Calculated maximum shift of a host atom and maximum gap near the Fermi level for lithium interstitials

This memo covers 7 lithium interstitials. For each, maximum shift of a host atom and maximum gap near the Fermi level were calculated with r2SCAN, using VASP 6.6.1.

| crystal | crystal structure | defect | max. shift of a host atom (Å) | max. gap near the Fermi level (eV) |
|---|---|---|---|---|
| Ga5InAs6 | P3m1 | Li interstitial, cell of 37 atoms | 0.081 | 0.5 |
| LiMgAs | half-Heusler | Li interstitial, cell of 25 atoms | 0.094 | 1.6 |
| AlIn4AsP4 | R3m | Li interstitial, cell of 31 atoms | 0.096 | 1.1 |
| InAlN2 | P3m1 | Li interstitial, cell of 37 atoms | 0.104 | 1.4 |
| LaCl3 | P6_3/m | Li interstitial, cell of 25 atoms | 0.150 | 4.9 |
| Si3N4 | I-43d | Li interstitial, cell of 29 atoms | 0.339 | 3.0 |
| BaGa4Se7 | Pc | Li interstitial, cell of 25 atoms | 1.064 | 1.9 |

The maximum shift of a host atom of the Li interstitial in BaGa4Se7 is the largest in the set (1.064 Å). The maximum shift of a host atom of the Li interstitial in Ga5InAs6 is the smallest (0.081 Å). Sorting by maximum gap near the Fermi level roughly sorts by maximum shift of a host atom too. A larger maximum gap near the Fermi level mostly means a larger maximum shift of a host atom. An exception: the Li interstitial in LaCl3 has a larger maximum gap near the Fermi level than the Li interstitial in BaGa4Se7 (4.9 eV, 1.9 eV), but a smaller maximum shift of a host atom (0.150 Å, 1.064 Å).